Calculated effective electron mass and minimum direct gap of crystals that contain germanium

For 14 crystals that contain germanium, the effective electron mass and minimum direct gap given here were calculated with r2SCAN+rVV10, using VASP. Relaxation of the crystal structures had been carried out beforehand with rev-vdW-DF2. While the other quantities are calculated, the mean atomic mass is fixed by the chemical formula.

```
crystal      structure  electron mass (mₑ)  minimum direct gap (eV)  mean atomic mass (u)
Ge2O3             Cmcm                 0.8                     2.59                    39
Sc2Ge2S5         P-3m1                 0.4                     1.08                    44
GeSe               R3m                 0.4                     0.49                    76
GePbO2          P4/nmm                 0.4                     1.87                    78
MgGeSn4O6         P4mm                 0.4                     1.09                    56
Zn2GeO3           P3m1                 0.3                     1.22                    42
GeS               Pnma                 0.3                     1.35                    52
Ge4Se3S           Pmm2                 0.2                     0.83                    70
Ge2Sb2S5         P-3m1                 0.2                     0.49                    61
ScGe2SbTe5        P3m1                 0.2                     0.35                   106
Ge3SnSe3S          R3m                 0.2                     0.39                    76
Ge2Sb2Se2S3       P3m1                 0.2                     0.34                    71
GeSb2Te3Se         R3m                 0.1                     0.38                   111
Ge2BiAsTe5        P3m1                 0.1                     0.36                   119
```

Among the crystals listed, Ge2O3 has the largest minimum direct gap, at 2.59 eV, and Ge2Sb2Se2S3 the smallest, at 0.34 eV. In general, a larger effective electron mass goes together with a larger minimum direct gap in this set, although the relation is not strict.

Sc2Ge2S5 and GeS illustrate that the relation is not strict: Sc2Ge2S5 has the larger effective electron mass of the two (0.4 mₑ against 0.3 mₑ), yet the smaller minimum direct gap (1.08 eV against 1.35 eV). For the subset of 4 crystals that contain oxygen, the average minimum direct gap amounts to 1.69 eV, whereas the other crystals give an average of 0.61 eV.